**The density of states near the Fermi level and work function of films with (11-20) faces**

What follows is a table of 7 films with (11-20) faces. The density of states near the Fermi level and work function given for each were calculated in VASP 6.6.1 with PBE.

| crystal | crystal structure | film | DOS within 0.2 eV of the Fermi level (states/eV per atom) | work function (eV) |
|---|---|---|---|---|
| ZrAl(11-20) | WC type | 10.8 Å | 0.789 | 3.169 |
| ZrHfNbN3(11-20) | P3m1 | 8.0 Å | 0.497 | 3.367 |
| InTl(11-20) | R-3m | 5.2 Å | 0.599 | 3.837 |
| Si3GeSnC3(11-20) | P3m1 | 6.8 Å | 0.181 | 4.497 |
| Cu5Ag2Pt7(11-20) | – | 10 Å, Ag at the surface | 0.612 | 4.636 |
| Ag2Au3Pd(11-20) | – | 9 Å, Pd at the surface | 0.344 | 4.780 |
| CoPdSeO(11-20) | R3m | 6.3 Å | 0.608 | 4.967 |

Of all the crystals in the table, ZrAl(11-20) has the highest density of states near the Fermi level, 0.789 states/eV per atom, and Si3GeSnC3(11-20) the lowest, 0.181 states/eV per atom. Between the work function and the density of states near the Fermi level no clear relation can be seen in this table.